**Crystals that contain copper: extinction coefficients at 193 nm**

Calculations with r2SCAN (shifted to the B3LYP gap) in VASP gave the extinction coefficients at 193 nm listed here. The table holds 8 crystals that contain copper. Unlike the other columns, the mean atomic mass is not computed. The formula gives it.

| crystal | structure | extinction coefficient at 193 nm | mean atomic mass (u) |
|---|---|---|---|
| CuBS2 | I-42d | 1.93 | 34.62 |
| CuBSeS | P-4 | 1.88 | 46.35 |
| In4Cu4SeS7 | Imm2 | 1.53 | 63.55 |
| CuBSe2 | I-42d | 1.74 | 58.07 |
| CuBSeS | I2_12_12_1 | 1.95 | 46.35 |
| In4Cu4Se5S3 | Imm2 | 1.56 | 75.28 |
| In4Cu4Se7S | Imm2 | 1.68 | 81.15 |
| CuInS2 | P-4m2 | 1.52 | 60.62 |

The highest extinction coefficient at 193 nm in the table belongs to CuBSeS (I2_12_12_1). The lowest belongs to CuInS2. Sort the crystals by extinction coefficient at 193 nm. The mean atomic mass then mostly falls along the list. So a higher extinction coefficient at 193 nm tends to go with a lower mean atomic mass. The tendency does not hold for In4Cu4Se7S and CuInS2. The extinction coefficient at 193 nm is 1.68 for In4Cu4Se7S and 1.52 for CuInS2. The mean atomic mass is 81.15 u for In4Cu4Se7S and 60.62 u for CuInS2, so higher for In4Cu4Se7S. Consider the 4 crystals that contain indium. On average their extinction coefficient at 193 nm is 1.57. The remaining crystals average 1.88.